Calculated formation energy and bulk modulus of crystals of space group Pmm2

Below you will find 11 crystals of space group Pmm2, together with their formation energy and bulk modulus. These numbers were calculated using MACE 0.3.16 and MACE-MPA-0.

| crystal | formation energy (eV/atom) | bulk modulus (GPa) |
|---|---|---|
| Ti2Al3Ni | -0.42 | 131 |
| CsRbNa4B2O6 | -2.07 | 43 |
| AlGa3Bi3As | -0.05 | 44 |
| MnNi6Pt | -0.08 | 189 |
| BaSrHf2O6 | -3.53 | 160 |
| Zr4Hf3Pb | -0.02 | 101 |
| CoNiPd2 | 0.04 | 182 |
| AgPd2Sn | -0.33 | 106 |
| Mo2AsP | -0.44 | 213 |
| YSc6InN8 | -1.62 | 179 |
| Zr2HfTaNb4W4 | -0.02 | 178 |

The bulk modulus ranges from 43 GPa for CsRbNa4B2O6 up to 213 GPa for Mo2AsP. If you compare the bulk modulus with the formation energy, you will not find any clear pattern here.